Calculated longitudinal speed of sound and Young's modulus of crystals of three elements

The table below lists the longitudinal speed of sound and Young's modulus of 8 crystals of three elements, all calculated with MACE-MPA-0 in MACE 0.3.16.

```
crystal,structure,longitudinal speed of sound (km/s),Young's modulus (GPa)
TlAg3Se2,C2/m,2.37,23.9
LiGa2Ag,P2/m,3.36,46.0
TiNbMo2,Heusler,5.26,102.3
Li3SbO4,Pmn2_1,5.36,79.9
ZnNi3C,Pm-3m,5.87,184.8
TaNb3O8,Cmmm,7.14,204.6
Li6MgO4,P6_3mc,7.64,82.1
Ti2Nb3N5,R-3m,7.98,318.4
```

There is a general tendency for the Young's modulus to be higher in crystals whose longitudinal speed of sound is higher, even if not every pair follows it. One exception is Li6MgO4 compared with ZnNi3C. Its longitudinal speed of sound of 7.64 km/s exceeds the 5.87 km/s of ZnNi3C, while its Young's modulus of 82.1 GPa is lower than the 184.8 GPa of ZnNi3C. Among the crystals, 3 contain niobium. Their mean longitudinal speed of sound is 6.79 km/s, against 4.92 km/s for the others.